The table below lists the surface energy and mean nearest-neighbour distance of 11 films with (100) faces, calculated with MACE-MPA-0 in MACE.

```json
[
  {"crystal": "ZrTiO4(100)", "crystal structure": "Pmn2_1", "film": "3.9 Å", "surface energy (J/m²)": 0.436, "mean nearest-neighbour distance (Å)": 1.86},
  {"crystal": "Mg3Br4F2(100)", "crystal structure": "I4/mmm", "film": "3.9 Å", "surface energy (J/m²)": 0.254, "mean nearest-neighbour distance (Å)": 2.25},
  {"crystal": "Co3NiSi4(100)", "crystal structure": "P2_1", "film": "8.9 Å", "surface energy (J/m²)": 2.231, "mean nearest-neighbour distance (Å)": 2.27},
  {"crystal": "NiPtSi2(100)", "crystal structure": "Pmn2_1", "film": "10.5 Å", "surface energy (J/m²)": 1.626, "mean nearest-neighbour distance (Å)": 2.34},
  {"crystal": "Ga5SbP4(100)", "crystal structure": "Imm2", "film": "4.0 Å", "surface energy (J/m²)": 0.553, "mean nearest-neighbour distance (Å)": 2.35},
  {"crystal": "FePdAs2Se2(100)", "crystal structure": "P2_1", "film": "5.8 Å", "surface energy (J/m²)": 0.620, "mean nearest-neighbour distance (Å)": 2.39},
  {"crystal": "AlGa4As4P(100)", "crystal structure": "I-4m2", "film": "4.0 Å", "surface energy (J/m²)": 0.559, "mean nearest-neighbour distance (Å)": 2.41},
  {"crystal": "CaCoNiAs2(100)", "crystal structure": "I-4m2", "film": "8.0 Å", "surface energy (J/m²)": 0.913, "mean nearest-neighbour distance (Å)": 2.44},
  {"crystal": "CsMnP(100)", "crystal structure": "P4/nmm", "film": "7.6 Å", "surface energy (J/m²)": 0.368, "mean nearest-neighbour distance (Å)": 2.67},
  {"crystal": "PdPb2(100)", "crystal structure": "I4/mcm", "film": "10.5 Å", "surface energy (J/m²)": 0.484, "mean nearest-neighbour distance (Å)": 2.88},
  {"crystal": "YbBiSb(100)", "crystal structure": "Amm2", "film": "11.4 Å", "surface energy (J/m²)": 0.576, "mean nearest-neighbour distance (Å)": 3.15}
]
```

For these crystals, knowing the surface energy tells you little about the mean nearest-neighbour distance. The 3 crystals that contain nickel have a mean surface energy of 1.590 J/m², the others one of 0.481 J/m².